Table of mean nearest-neighbour distance and minimum direct gap for crystals of space group C2/m that contain sulfur

For each of 14 crystals of space group C2/m that contain sulfur, the mean nearest-neighbour distance and minimum direct gap were calculated with PBE in VASP and entered in the table below.

| crystal | mean nearest-neighbour distance (Å) | minimum direct gap (eV) |
|---|---|---|
| Pb7SeS6 | 3.0029 | 0.48 |
| TlBiSeS | 2.9845 | 0.43 |
| Pb6S5O | 2.8375 | 0.39 |
| Ge4Te2SeS | 2.8318 | 0.29 |
| SbAsTe2S | 2.6978 | 0.45 |
| ZnCd5S6 | 2.5811 | 0.70 |
| TaPb2BiS6 | 2.5771 | 0.69 |
| TaPb2SbS6 | 2.5718 | 0.43 |
| TaPb2AsS6 | 2.5553 | 0.65 |
| ZrPt2SnS8 | 2.4458 | 0.88 |
| HfPt2SnS8 | 2.4429 | 0.94 |
| Mg3Zn2Hg3S8 | 2.4137 | 1.58 |
| MgBe2Pb2S5 | 2.2917 | 1.09 |
| Pb2SO5 | 1.8083 | 3.25 |

No crystal in the table exceeds Pb7SeS6 in mean nearest-neighbour distance (3.0029 Å), and none falls below Pb2SO5 (1.8083 Å). The mean nearest-neighbour distance and the minimum direct gap broadly run against each other: crystals whose mean nearest-neighbour distance is larger mostly have a smaller minimum direct gap. An exception is Pb7SeS6: its mean nearest-neighbour distance is larger than that of Ge4Te2SeS (3.0029 Å against 2.8318 Å), yet its minimum direct gap is larger (0.48 eV against 0.29 eV). Replacing one element by the next member down its group raises the mean nearest-neighbour distance each time (TaPb2AsS6 2.5553 Å, TaPb2SbS6 2.5718 Å, TaPb2BiS6 2.5771 Å).